Computed work function and density of states near the Fermi level of selected films with (110) faces

Each row of the table is one of 7 films with (110) faces. The columns give the work function and density of states near the Fermi level. All entries were obtained with r2SCAN in the unnamed plane-wave code.

```
crystal,crystal structure,film,work function (eV),DOS within 0.2 eV of the Fermi level (states/eV per atom)
VO2(110),rutile,6.4 Å,5.561,0.16
ZrN(110),rock salt,9.7 Å,2.652,0.36
NbC(110),rock salt,9.4 Å,3.719,0.38
In2Ni3Bi2(110),C2/m,7.9 Å,4.240,0.50
Ta10CoRuW8(110),–,"9 Å, Co at the surface",4.793,0.79
TiTa4Mo5(110),P4/mmm,9.0 Å,4.681,0.89
Ca(110),fcc,7.8 Å,2.787,1.21
```

No crystal in the table exceeds the work function of VO2(110), which is 5.561 eV. None falls below that of ZrN(110), which is 2.652 eV. No clear tendency links the density of states near the Fermi level to the work function here.